### Table of band gaps for crystals of space group C2/m

In this exercise we work with 6 crystals of space group C2/m, whose band gaps were computed at the LDA level in GPAW 26.7.0. All geometries come from an earlier relaxation with r2SCAN. Unlike the other columns, the mean atomic mass comes from the chemical formula, not from the calculations.

| crystal | mean atomic mass (u) | band gap (eV) |
|---|---|---|
| W5Te8 | 149.23 | 0.000 |
| InAg | 111.34 | 0.000 |
| W6C5 | 105.74 | 0.000 |
| TaCd2N3 | 74.63 | 1.047 |
| CdBiS2Br | 93.08 | 1.573 |
| ZnCd2C3N6 | 34.19 | 2.083 |

If only the 3 crystals that contain cadmium are taken, the mean band gap is 1.568 eV. Without them it is 0.000 eV. Band gap and mean atomic mass tend to move in opposite directions here, a larger band gap mostly coming with a lower mean atomic mass. Against the tendency, CdBiS2Br combines a larger band gap than TaCd2N3 (1.573 eV against 1.047 eV) with a mean atomic mass that is higher (93.08 u against 74.63 u).